### Computed maximum atomic spin moment, maximum gap near the Fermi level and defect formation energy of selected point defects in crystals that contain oxygen

For each of 8 point defects in crystals that contain oxygen, the table lists the maximum atomic spin moment, maximum gap near the Fermi level and defect formation energy. These are computed values, obtained with PBE as implemented in CP2K 2026.2.

```
crystal	crystal structure	defect	max. spin moment of an atom (μB)	max. gap near the Fermi level (eV)	defect formation energy (eV)
LaYAl2O6	R32	La vacancy, cell of 39 atoms	0.41	4.672	12.28
CaWO4	I4_1/a	Ca vacancy, cell of 23 atoms	0.21	4.078	10.73
LuYTa2O8	C2	Lu-on-Ta antisite (site 1 of 2), cell of 24 atoms	0.56	3.850	4.09
ZrHf3O8	P-4m2	Hf vacancy (site 1 of 2), cell of 47 atoms	0.75	3.496	16.24
Mg3Zn2O5	C2/m	Zn vacancy, cell of 29 atoms	0.27	2.604	4.47
ZrP2H2O6	–	H vacancy, sheet, cell of 32 atoms	0.78	1.822	1.78
TiO2	Pbcn	Ti vacancy, cell of 23 atoms	0.82	1.733	5.58
CrAuO2	R-3m	Cr-on-Au antisite, cell of 28 atoms	4.30	0.225	-1.21
```

Of the crystals in the table, the Cr-on-Au antisite in CrAuO2 has the largest maximum atomic spin moment (4.30 μB) and the Ca vacancy in CaWO4 the smallest (0.21 μB). In most cases, the crystals with a larger maximum atomic spin moment are those with a smaller maximum gap near the Fermi level. Compare the Lu-on-Ta antisite in LuYTa2O8 with the Zn vacancy in Mg3Zn2O5. The maximum atomic spin moment of the Lu-on-Ta antisite in LuYTa2O8 is larger (0.56 μB against 0.27 μB), while its maximum gap near the Fermi level is larger (3.850 eV against 2.604 eV), contrary to the tendency. All defects considered here are neutral. Their energies refer to atoms exchanged with the pure elements.